# Fermi velocity, mean nearest-neighbour distance and density of states near the Fermi level in a set of crystals of two elements

The Fermi velocity, mean nearest-neighbour distance and density of states near the Fermi level shown here for 7 crystals of two elements were obtained by calculation, with revPBE as the method and ABINIT 10.8.3 as the program.

| crystal | mean Fermi velocity (×10⁵ m/s) | mean nearest-neighbour distance (Å) | DOS within 0.2 eV of the Fermi level (states/eV per atom) |
|---|---|---|---|
| NbP (zinc blende) | 2.854 | 2.429 | 1.12 |
| NbP (WC type) | 3.078 | 2.555 | 0.27 |
| LuMg3 (Cu3Au type) | 5.462 | 3.284 | 0.79 |
| TaMo (CsCl type) | 7.244 | 2.807 | 0.66 |
| GaP (rock salt) | 7.830 | 2.596 | 0.57 |
| MgAg (CsCl type) | 12.534 | 2.919 | 0.29 |
| BeAl (R-3m) | 12.915 | 2.523 | 0.28 |

We see no systematic link between the Fermi velocity and the mean nearest-neighbour distance among these crystals. The mean nearest-neighbour distance spans from 2.429 Å for NbP (zinc blende) up to 3.284 Å for LuMg3.